Computed density and volume per atom of crystals of space group I-42m

The table lists the density and volume per atom of 11 crystals of space group I-42m, which we calculate with MACE-MPA-0 in MACE 0.3.16. Unlike the other columns, the mean atomic mass results from the formula alone.

| crystal | density (g/cm³) | volume per atom (Å³) | mean atomic mass (u) |
|---|---|---|---|
| Ba6SiGeO10 | 5.603 | 17.9 | 60 |
| Zr2HfTaO8 | 8.099 | 11.4 | 56 |
| Cu2HgGeS4 | 5.346 | 20.5 | 66 |
| La2CrO6 | 4.844 | 16.2 | 47 |
| GaInTl2Se4 | 6.472 | 29.2 | 114 |
| KScZr2O6 | 4.509 | 13.3 | 36 |
| ZnCu2GeTe4 | 5.673 | 28.4 | 97 |
| Zr3HfSe8 | 6.095 | 24.6 | 90 |
| MgHfAl2O6 | 6.068 | 9.7 | 35 |
| HfTiNb2O8 | 6.807 | 11.0 | 45 |
| LiLaSn2O6 | 6.101 | 13.0 | 48 |

The mean atomic mass and the volume per atom tend to move together: where the mean atomic mass is higher, the volume per atom is usually larger too. A comparison of Zr2HfTaO8 and La2CrO6 runs against this tendency. Zr2HfTaO8 has the higher mean atomic mass of the two (56 u against 47 u), while its volume per atom (11.4 Å³) is smaller than that of La2CrO6 (16.2 Å³). The largest value of the volume per atom belongs to GaInTl2Se4 (29.2 Å³) and the smallest to MgHfAl2O6 (9.7 Å³). The mean volume per atom is 13.2 Å³ among the 7 crystals that contain oxygen and 25.7 Å³ among the others.